Listed below are the density of states near the Fermi level and work function of 9 films that contain aluminium, as calculated with PBE in SIESTA 5.4.2. For the geometry, we used structures that had already been relaxed with PBEsol.

```
crystal            crystal structure                    film  DOS within 0.2 eV of the Fermi level (states/eV per atom)  work function (eV)
Al2RhOs(110)                 Heusler                   4.2 Å                                                        1.1                4.68
VAlO3(0001)                      R-3                   4.5 Å                                                        0.9                3.07
HfAl2(10-10)                P6_3/mmc                   4.5 Å                                                        0.8                3.56
TiAl2(100)                      Cmmm                   5.9 Å                                                        0.7                3.89
Al3CoNi2(10-10)                P-3m1                   7.0 Å                                                        0.6                4.24
Al5NiCuPt2(11-20)               P3m1                   6.1 Å                                                        0.5                4.36
AlAs(001)                  rock salt                  15.8 Å                                                        0.4                4.61
Al2Ga2PdGe(11-20)                R3m                   6.4 Å                                                        0.4                4.22
MgAlPd2(110)                       –  9 Å, Mg at the surface                                                        0.3                3.68
```

If you sort the crystals by work function, the density of states near the Fermi level does not rise or fall in any clear pattern. Al2RhOs(110) has the highest density of states near the Fermi level of all entries (1.1 states/eV per atom), while MgAlPd2(110) has the lowest (0.3 states/eV per atom).